The density and volume per atom of 13 crystals of two elements, calculated at the HSE06 level with the unnamed plane-wave code, are listed in the table. The mean atomic mass column is determined by the formula of each crystal, not by the calculations.

```
crystal,density (g/cm³),mean atomic mass (u),volume per atom (Å³)
VIr (Cmmm),15.0,122,13.428
YS2 (C2/m),3.7,51,22.832
Ga2Ru (P4/mmm),8.0,80,16.675
V3Al (Pm-3n),5.5,45,13.519
Ag8Sn (I4/mmm),9.9,109,18.317
MnIr (P4/mmm),14.2,124,14.455
Pd3Ge (I4/mcm),11.0,98,14.820
Ti3Pd (Pm-3n),6.5,63,15.934
W18O49 (P2/m),7.8,61,13.056
SiGe (P3m1),3.9,50,21.371
GeS2 (rutile),3.7,46,20.246
MgC2 (C2/m),2.2,16,12.097
Al8Co (I4/mmm),3.4,31,14.997
```

Among the crystals listed, YS2 exhibits the largest volume per atom, at 22.832 Å³, while MgC2 exhibits the smallest, at 12.097 Å³. A clear connection between density and volume per atom cannot be established from these data. Density is obtained as the mean atomic mass over the volume per atom, and conversion from u/Å³ to g/cm³ is made with a factor of 1.6605. When the crystals are divided according to whether they contain germanium, mean volumes per atom of 18.812 Å³ (for the 3 that do) and 15.531 Å³ (for the others) are obtained.